### Computed mean nearest-neighbour distance, Fermi velocity, band gap and density of states near the Fermi level for crystals of space group R3m

I ran RPBE calculations in VASP for 10 crystals of space group R3m, and the table below gives the mean nearest-neighbour distance, Fermi velocity, band gap and density of states near the Fermi level that came out of them.

```
crystal  mean nearest-neighbour distance (Å)  mean Fermi velocity (×10⁵ m/s)  band gap (eV)  DOS within 0.2 eV of the Fermi level (states/eV per atom)
MoSiC2                                  1.95                           2.982            0.0                                                      0.405
TaSiC2                                  1.98                           3.611            0.0                                                      0.390
WSiC2                                   1.95                           3.319            0.0                                                      0.409
VWCS                                    2.20                           3.336            0.0                                                      0.761
VWPC                                    2.20                           3.349            0.0                                                      0.537
VWCN                                    2.08                           4.394            0.0                                                      0.453
TiMoGe                                  2.66                           1.779            0.0                                                      0.919
VGe2Sb                                  2.63                           2.310            0.0                                                      0.872
NbGe2Sb                                 2.69                           3.146            0.0                                                      0.685
TaGe2Sb                                 2.69                           3.450            0.0                                                      0.656
```

The mean nearest-neighbour distance and the density of states near the Fermi level broadly go together here, so that a larger mean nearest-neighbour distance usually comes with a higher density of states near the Fermi level. Not every pair fits, though. TaGe2Sb has a mean nearest-neighbour distance of 2.69 Å and VGe2Sb one of 2.63 Å, so TaGe2Sb is the one with the larger mean nearest-neighbour distance, and still its density of states near the Fermi level of 0.656 states/eV per atom is lower than the 0.872 states/eV per atom of VGe2Sb.